Calculated orbital moments of the most magnetic element for crystals of two elements

This entry gives orbital moments of the most magnetic element for 7 crystals of two elements. The values come from LDA calculations in GPAW. The calculations use structures relaxed beforehand with PBEsol. Mean atomic mass does not depend on the calculations. The formula fixes it.

```
crystal             mean atomic mass (u)  orbital moment of the most magnetic element (μB)
Mn3Al (Cu3Au type)                  47.9                                            0.0177
Mn3Ga (Cu3Au type)                  58.6                                            0.0182
Ni2Pd (CdI2 type)                   74.6                                            0.0676
CoNi (WC type)                      58.8                                            0.0737
AlCo3 (Cu3Au type)                  50.9                                            0.0894
CoPd (R-3m)                         82.7                                            0.1166
MnIr3 (Cu3Au type)                 157.9                                            0.1187
```

For orbital moment of the most magnetic element, the top value is 0.1187 μB, for MnIr3. The bottom value is 0.0177 μB, for Mn3Al. The orbital moment of the most magnetic element follows the mean atomic mass in most cases. A higher mean atomic mass tends to mean a higher orbital moment of the most magnetic element. Compare Ni2Pd with AlCo3. Ni2Pd has the higher mean atomic mass (74.6 u against 50.9 u), but its orbital moment of the most magnetic element is lower (0.0676 μB against 0.0894 μB). The mean orbital moment of the most magnetic element is 0.0932 μB over the 3 crystals that contain cobalt. Over the others it is 0.0556 μB. For Mn3Ga and CoNi, the mean atomic mass is close (58.6 u, 58.8 u). The orbital moment of the most magnetic element is 0.0182 μB for Mn3Ga and 0.0737 μB for CoNi.